The table below lists the mean nearest-neighbour distance, Fermi velocity, density of states near the Fermi level and lattice parameter c of 8 crystals with the hcp structure, calculated with rev-vdW-DF2 in CP2K 2026.2.

```
crystal  mean nearest-neighbour distance (Å)  mean Fermi velocity (×10⁵ m/s)  DOS within 0.2 eV of the Fermi level (states/eV per atom)  c (Å)
Al                                     2.837                           14.82                                                       0.43   4.81
In                                     3.357                           12.80                                                       0.47   5.43
Os                                     2.679                            7.89                                                       0.60   4.32
Sb                                     3.381                           10.38                                                       0.72   5.43
Hf                                     3.139                            3.88                                                       0.77   5.08
Ti                                     2.858                            2.74                                                       1.09   4.62
Ta                                     2.886                            5.07                                                       1.26   5.12
Lu                                     3.343                            3.00                                                       1.66   5.37
```

A higher Fermi velocity mostly goes together with a lower density of states near the Fermi level in this table. An exception is found for Sb and Os: Sb has the higher Fermi velocity of the two (10.38 ×10⁵ m/s against 7.89 ×10⁵ m/s), yet its density of states near the Fermi level is higher (0.72 states/eV per atom against 0.60 states/eV per atom).